### Films that contain germanium compared by work function and density of states near the Fermi level

VASP 6.6.1 calculations with LDA give the work function and density of states near the Fermi level of the 15 films that contain germanium listed here. Geometries come from an earlier relaxation with PBEsol.

| crystal | crystal structure | film | work function (eV) | DOS within 0.2 eV of the Fermi level (states/eV per atom) |
|---|---|---|---|---|
| Ni3Ge2(11-20) | P-6m2 | 7.7 Å | 5.1 | 0.60 |
| NiPd2RuGe2(001) | P-4m2 | 19.2 Å | 5.0 | 0.85 |
| Si3Ge2C(11-20) | P3m1 | 5.4 Å | 5.0 | 0.41 |
| NiPdGe2(010) | P2_1/m | 7.0 Å | 4.8 | 0.48 |
| NiPdSiGe(001) | P2_1/m | 18.0 Å | 4.8 | 0.36 |
| WSiGe(100) | Ibam | 8.0 Å | 4.7 | 0.66 |
| MnGe(001) | P2_13 | 4.7 Å | 4.7 | 0.76 |
| Ni4SiGe3(001) | – | 12 Å, Si at the surface | 4.6 | 0.42 |
| NbW2SiGe5(010) | Cm | 9.3 Å | 4.5 | 0.71 |
| VGe2(0001) | P6_222 | 6.6 Å | 4.5 | 1.11 |
| HfNiSiGe(100) | Pmn2_1 | 7.8 Å | 4.4 | 0.45 |
| LiPd2Ge(110) | Heusler | 4.2 Å | 4.3 | 0.42 |
| TiGe2(100) | Fddd | 5.0 Å | 4.3 | 0.73 |
| GeSnPbC(11-20) | P3m1 | 6.1 Å | 4.3 | 0.53 |
| LaNi2SiGe(110) | I4mm | 4.1 Å | 4.1 | 0.76 |

Work function and density of states near the Fermi level show no clear relation in this table. Extremes of density of states near the Fermi level: VGe2(0001) at 1.11 states/eV per atom and NiPdSiGe(001) at 0.36 states/eV per atom.